# Values of minimum direct gap, ionisation energy and surface energy in films with (110) faces

This entry gives the calculated minimum direct gap, ionisation energy and surface energy for 6 films with (110) faces, obtained with r2SCAN+D3(BJ) in the unnamed plane-wave code.

```
crystal       crystal structure    film  minimum direct gap (eV)  ionisation energy (eV)  surface energy (J/m²)
LaSO(110)                  Cmce  13.4 Å                    2.142                   3.687                   1.16
BeSnP2(110)               I-42d   9.5 Å                    0.952                   5.447                   1.18
MgHgTe2(110)              I-42d  13.7 Å                    1.698                   5.597                   0.36
ZnO(110)               P4_2/mnm   5.9 Å                    1.941                   6.577                   1.25
CdF2(110)              fluorite  21.0 Å                    3.821                   7.636                   0.82
Li2ClF(110)              P4/mmm  16.5 Å                    7.268                   7.936                  −0.10
```

- Li2ClF(110) shows the highest ionisation energy in the table, at 7.936 eV, while LaSO(110) shows the lowest ionisation energy, at 3.687 eV.
- The minimum direct gap and the ionisation energy mostly rise together: a larger minimum direct gap usually comes with a higher ionisation energy.
- Compared with MgHgTe2(110), LaSO(110) has a larger minimum direct gap (2.142 eV against 1.698 eV) and still an ionisation energy that is lower (3.687 eV against 5.597 eV).